### Calculated outward shift of the neighbours, defect formation energy and maximum shift of a host atom of point defects in crystals that contain silicon

Below are 10 point defects in crystals that contain silicon, each with its outward shift of the neighbours, defect formation energy and maximum shift of a host atom as calculated with PBE in VASP.

```
crystal	crystal structure	defect	mean outward shift of neighbours (Å)	defect formation energy (eV)	max. shift of a host atom (Å)
Si3C	P3m1	C vacancy (site 2 of 2), cell of 31 atoms	-0.27	0.2	1.371
Si2GeC	P3m1	C-on-Si antisite (next to 4 Ge), cell of 32 atoms	-0.25	0.5	0.345
Si3GeO8	Pmmm	O vacancy (site 3 of 4), cell of 35 atoms	-0.19	4.5	0.710
SiC	P6_3mc	C-on-Si antisite (site 1 of 2), cell of 32 atoms	-0.18	3.3	0.205
Sc2Pt3Si2	Pbam	Pt vacancy (4-fold site), cell of 27 atoms	-0.12	2.8	0.121
TiNiSi4	R-3m	Ni-on-Si antisite (10-fold site), cell of 24 atoms	-0.02	-0.3	0.105
OsSi	P2_13	Si vacancy, cell of 31 atoms	-0.02	1.9	0.120
Mg4SiGe	P4/mmm	Ge-on-Si antisite, cell of 24 atoms	0.01	-0.3	0.009
PdPtSi2	P2_1/m	Si vacancy (site 1 of 2), cell of 31 atoms	0.01	0.7	0.084
Si7Ge	P-4m2	Ge-on-Si antisite (site 2 of 4), −3% biaxial strain in the (001) plane, cell of 32 atoms	0.04	-0.1	0.038
```

Where the outward shift of the neighbours is larger, the maximum shift of a host atom is mostly smaller. Counter to this tendency, the maximum shift of a host atom of the O vacancy in Si3GeO8 (0.710 Å) is larger than that of the C-on-Si antisite in Si2GeC (0.345 Å), even though the outward shift of the neighbours of the O vacancy in Si3GeO8 is larger (-0.19 Å vs -0.25 Å). The Ge-on-Si antisite in Si7Ge has the largest outward shift of the neighbours in the table, at 0.04 Å, and the C vacancy in Si3C the smallest, at -0.27 Å. Averaged over the 3 crystals that contain carbon, the outward shift of the neighbours is -0.23 Å, compared with -0.04 Å for the rest.

Each defect is neutral, and its energy is given for exchange of atoms with the pure elements.